Results for crystals of three elements: mean nearest-neighbour distance, transverse speed of sound, elastic constant C13 and minimum optical phonon frequency

The following table holds calculated mean nearest-neighbour distance, transverse speed of sound, elastic constant C13 and minimum optical phonon frequency for 10 crystals of three elements. The calculations used PET-OMat-S and were run in UPET.

| crystal | mean nearest-neighbour distance (Å) | transverse speed of sound (km/s) | C13 (GPa) | min. optical phonon at Γ (cm⁻¹) |
|---|---|---|---|---|
| Fe5NiTe6 (P-3m1) | 2.5640 | 2.069 | 13 | 41.1 |
| TaNbS8 (P422) | 2.2477 | 3.307 | 18 | 117.5 |
| CaMg2Bi2 (P-3m1) | 3.0315 | 1.929 | 20 | 52.3 |
| Cd4HgS5 (R3m) | 2.5723 | 1.840 | 35 | 24.1 |
| Lu3AsSe3 (R3m) | 2.7782 | 1.798 | 37 | 43.4 |
| Sr2MnS4 (I4/mmm) | 2.5262 | 2.365 | 38 | -50.0 |
| Ti2Al2Cu (R3m) | 2.7172 | 2.305 | 62 | 79.1 |
| MnFeNi2 (P4/mmm) | 2.5132 | 2.510 | 123 | 147.9 |
| HfZnN2 (I4_1/amd) | 2.1906 | 3.040 | 136 | -80.5 |
| TaRhRu2 (P4/mmm) | 2.7456 | 2.941 | 209 | 118.0 |

On the whole, a higher transverse speed of sound goes with a smaller mean nearest-neighbour distance. TaRhRu2 and Fe5NiTe6 go against this tendency: TaRhRu2 has the higher transverse speed of sound of the two (2.941 km/s against 2.069 km/s), yet its mean nearest-neighbour distance, 2.7456 Å, is larger than that of Fe5NiTe6, 2.5640 Å. No crystal here exceeds TaNbS8 in transverse speed of sound, and none falls below Lu3AsSe3. Negative entries in the table denote imaginary frequencies. Their presence shows that the structure is not stable in this form.